Computed density of states near the Fermi level and Fermi velocity of crystals of four elements

Using VASP with MS2, we calculated the density of states near the Fermi level and Fermi velocity of 7 crystals of four elements, and the results are collected in the table. Prior to these calculations, PBEsol was used to relax the structures. Mean atomic mass is not a calculated result but follows from the chemical formula.

| crystal | structure | DOS within 0.2 eV of the Fermi level (states/eV per atom) | mean Fermi velocity (×10⁵ m/s) | mean atomic mass (u) |
|---|---|---|---|---|
| MnBiSeS | P3m1 | 0.7 | 4.538 | 93.7 |
| CoHgSeO | P3m1 | 0.5 | 4.885 | 88.6 |
| ZrTiSiGe | Pm | 0.5 | 3.634 | 60.0 |
| AlCuNCl | R3m | 0.4 | 2.477 | 35.0 |
| FeCoNiPt | Pmmm | 0.4 | 5.688 | 92.1 |
| FeCoNiPd | Pmmm | 0.3 | 5.881 | 70.0 |
| YAuSeO | R3m | 0.2 | 2.477 | 95.2 |

In this set, knowing the Fermi velocity of a crystal says little about its density of states near the Fermi level. Crystals that contain cobalt, 3 in all, reach a mean Fermi velocity of 5.485 ×10⁵ m/s. The remaining ones come to 3.281 ×10⁵ m/s.